### Calculated change in volume per atom, substitution energy and distance to the site's neighbours of point defects in crystals that contain silver

The following table gives change in volume per atom, substitution energy and distance to the site's neighbours for each of 15 point defects in crystals that contain silver, as calculated at the MACE-MPA-0 level in MACE.

\begin{tabular}{lrrrrr}
\hline
crystal & crystal structure & defect & change in volume (\%) & substitution energy (eV) & mean distance to neighbours (Å) \\
\hline
AlAgRhRu & F-43m & Fe-doped, cell of 32 atoms & -0.030 & -0.24 & 2.69 \\
Ag & fcc & Cd-doped, cell of 27 atoms & 0.559 & -0.21 & 2.96 \\
Mg2AgPd & P4/mmm & Pb-doped, cell of 32 atoms & 2.224 & 0.58 & 3.14 \\
La2AgAuSb4 & P-4m2 & In-doped, cell of 32 atoms & 0.676 & 0.59 & 3.27 \\
TaAgS3 & Cmcm & Mo-doped, cell of 30 atoms & -0.451 & 1.63 & 2.54 \\
ZnAg6Si & Pmm2 & In-doped, cell of 32 atoms & 1.698 & 0.14 & 2.97 \\
AgPd2Sn & P4/mmm & Au-doped, cell of 32 atoms & 0.552 & 0.62 & 2.90 \\
Ag2O & P4\_2/nnm & N-doped, −1.6\% biaxial strain in the (001) plane, cell of 24 atoms & -0.230 & 2.75 & 2.03 \\
Mg2InAgTe4 & I-42m & Pb-doped, cell of 40 atoms & 1.657 & 0.67 & 3.10 \\
Ag3Pt & Cu3Au type & Au-doped, cell of 32 atoms & 0.457 & -0.20 & 2.92 \\
ScAg & CsCl type & Ti-doped, cell of 32 atoms & -1.018 & 0.97 & 2.93 \\
TaAlNiAg & F-43m & Au-doped, cell of 32 atoms & 1.556 & 0.40 & 2.81 \\
GaAgTe2 & I-42d & Ti-doped, cell of 32 atoms & 0.326 & -0.14 & 2.67 \\
Ag3BiTe4 & C2/m & S-doped, cell of 24 atoms & -1.597 & 0.09 & 2.90 \\
In2Ag & I4/mcm & Cd-doped, cell of 24 atoms & 1.557 & 0.24 & 3.04 \\
\hline
\end{tabular}

There is a general tendency for the change in volume per atom to be larger in crystals whose distance to the site's neighbours is larger. Against this trend, In-doped La2AgAuSb4 has a larger distance to the site's neighbours than In-doped ZnAg6Si (3.27 Å versus 2.97 Å), and still the change in volume per atom of In-doped La2AgAuSb4 is smaller: 0.676 % against 1.698 %.

The largest change in volume per atom in the table belongs to Pb-doped Mg2AgPd, at 2.224 %, and the smallest to S-doped Ag3BiTe4, at −1.597 %. A similar distance to the site's neighbours does not imply a similar change in volume per atom here. For Au-doped AgPd2Sn the distance to the site's neighbours is 2.90 Å and the change in volume per atom 0.552 %, for Ti-doped ScAg the distance to the site's neighbours is 2.93 Å and the change in volume per atom −1.018 %. The defects are treated as neutral. Atoms added or removed are exchanged with the pure elements, and the energies are given on that basis.